**Calculated lattice parameter c, density, volume per atom and band gap of crystals of space group R-3c**

The following table summarises the lattice parameter c, density, volume per atom and band gap of 8 crystals of space group R-3c, each calculated with r2SCAN+D4 as implemented in the unnamed plane-wave code.

```
crystal   c (Å)  density (g/cm³)  volume per atom (Å³)  band gap (eV)
In2O3    14.513             7.28                  12.7            1.8
LaGaO3   13.315             7.28                  11.7            4.5
Ca3N2    16.457             2.74                  18.0            1.2
LaInO3   14.006             7.17                  14.0            3.7
Mg3N2    14.228             2.83                  11.9            1.9
LaAlO3   13.078             6.56                  10.8            4.4
Ga2O3    13.398             6.51                   9.6            3.6
In2S3    17.656             4.90                  22.1            1.1
```

In most cases, a larger band gap goes together with a smaller lattice parameter c. A comparison of LaGaO3 with LaAlO3 runs against this tendency: LaGaO3 has a larger band gap (4.5 eV against 4.4 eV), and yet its lattice parameter c, 13.315 Å, is larger than the 13.078 Å of LaAlO3. The series LaAlO3 13.078 Å, LaGaO3 13.315 Å, LaInO3 14.006 Å differs in a single element, taken from successive rows of one group, and the lattice parameter c grows steadily along it.